Computed mean nearest-neighbour distance and effective electron mass for a set of crystals of space group P4/mmm

The table below lists the mean nearest-neighbour distance and effective electron mass of 10 crystals of space group P4/mmm, calculated with PBE+U in VASP. Unlike the other columns, the mean atomic mass is not a result of the calculations but is obtained from the formula of each crystal.

```
crystal     mean atomic mass (u)  mean nearest-neighbour distance (Å)  electron mass (mₑ)
BaTiSO2                       50                               2.3204                0.46
Ba3Ti2SnO9                    51                               2.2039                0.39
LuBi2ClO4                     87                               2.4060                0.27
Ti2Ge3SnO9                    38                               2.1209                0.30
Sr3Ti2SnO9                    41                               2.1591                0.75
YBi2ClO4                      76                               2.4135                0.27
LaBi2ClO4                     82                               2.4495                0.29
SrCaHf2O6                     58                               2.2296                0.50
SrCaZr2O6                     41                               2.2496                0.52
Ce3ZrO8                       53                               2.3268                3.20
```

The mean nearest-neighbour distance ranges from 2.1209 Å for Ti2Ge3SnO9 to 2.4495 Å for LaBi2ClO4. On the whole, a higher mean atomic mass is accompanied by a larger mean nearest-neighbour distance.

An exception is Ba3Ti2SnO9. Its mean atomic mass (51 u) is higher than that of SrCaZr2O6 (41 u), yet its mean nearest-neighbour distance, 2.2039 Å, is smaller than the 2.2496 Å of SrCaZr2O6. Another departure is seen for SrCaHf2O6 relative to BaTiSO2, where a higher mean atomic mass of 58 u, against 50 u, is accompanied by a mean nearest-neighbour distance that is smaller (2.2296 Å as opposed to 2.3204 Å for BaTiSO2).